# Fermi velocity, maximum zone-centre phonon frequency without LO shift, bulk modulus and density of states near the Fermi level in crystals that contain tantalum

Below are 9 crystals that contain tantalum. For each, the Fermi velocity, maximum zone-centre phonon frequency without LO shift, bulk modulus and density of states near the Fermi level are given. The values come from r2SCAN calculations in the unnamed plane-wave code.

<table>
<tr><th>crystal</th><th>structure</th><th>mean Fermi velocity (×10⁵ m/s)</th><th>max. phonon at Γ, no LO shift (cm⁻¹)</th><th>bulk modulus (GPa)</th><th>DOS within 0.2 eV of the Fermi level (states/eV per atom)</th></tr>
<tr><td>TaB2</td><td>P6/mmm</td><td>9.1</td><td>805.2</td><td>316</td><td>0.319</td></tr>
<tr><td>TaWMo2</td><td>F-43m</td><td>7.6</td><td>236.3</td><td>267</td><td>0.411</td></tr>
<tr><td>TaMo2</td><td>P-3m1</td><td>7.4</td><td>230.5</td><td>250</td><td>0.481</td></tr>
<tr><td>TaNb2W</td><td>Heusler</td><td>6.3</td><td>218.0</td><td>214</td><td>1.015</td></tr>
<tr><td>TaVC2</td><td>P4/mmm</td><td>5.4</td><td>687.2</td><td>322</td><td>0.484</td></tr>
<tr><td>TaNb3</td><td>P4/mmm</td><td>5.0</td><td>212.7</td><td>183</td><td>1.434</td></tr>
<tr><td>TiTaAl2</td><td>P4/mmm</td><td>4.5</td><td>314.6</td><td>143</td><td>0.598</td></tr>
<tr><td>TiTaGe2</td><td>R-3m</td><td>4.3</td><td>276.3</td><td>137</td><td>0.566</td></tr>
<tr><td>TaNbCN</td><td>Pmm2</td><td>3.8</td><td>630.2</td><td>313</td><td>0.524</td></tr>
</table>

There is a negative tendency. Where the density of states near the Fermi level is higher, the bulk modulus is mostly lower. Compare TaNb2W and TiTaGe2. The density of states near the Fermi level of TaNb2W is higher: 1.015 states/eV per atom against 0.566 states/eV per atom. But its bulk modulus is higher: 214 GPa against 137 GPa. TaVC2 and TaWMo2 form a further exception. With 0.484 states/eV per atom, TaVC2 has a higher density of states near the Fermi level than TaWMo2 with 0.411 states/eV per atom. But the bulk modulus of TaVC2 is higher: 322 GPa for TaVC2, 267 GPa for TaWMo2.